# A look at electron affinity, ionisation energy and band gap in films that contain oxygen

The table below gathers 7 films that contain oxygen and gives their electron affinity, ionisation energy and band gap, all calculated with rVV10 in VASP. The geometry of each crystal came from an earlier relaxation with PBEsol, a method other than the one used for the values here.

```
crystal	crystal structure	film	electron affinity (eV)	ionisation energy (eV)	band gap (eV)
Li9AgO5(311)	–	14 Å, Ag at the surface	4.0	4.969	1.014
Mg2CdO3(010)	Immm	8.9 Å	3.4	5.186	1.785
LiTaO3(11-20)	R3c	5.1 Å	2.6	6.457	3.818
Ga2O3(0001)	R-3c	9.0 Å	4.3	7.070	2.813
HfO2(100)	Pca2_1	7.8 Å	3.4	7.359	3.959
TaPO5(100)	–	10 Å, O at the surface	5.1	7.616	2.485
SiO2(110)	rutile	5.9 Å	4.2	8.232	4.057
```

As a rule, crystals with a higher ionisation energy here also have a larger band gap, though the pattern is not without exceptions. Not every crystal follows suit. Although TaPO5(100) exceeds LiTaO3(11-20) in ionisation energy, with 7.616 eV against 6.457 eV, its band gap of 2.485 eV is smaller than that of LiTaO3(11-20), which is 3.818 eV. Of all the crystals listed, SiO2(110) has the largest band gap, namely 4.057 eV, and Li9AgO5(311) the smallest, namely 1.014 eV.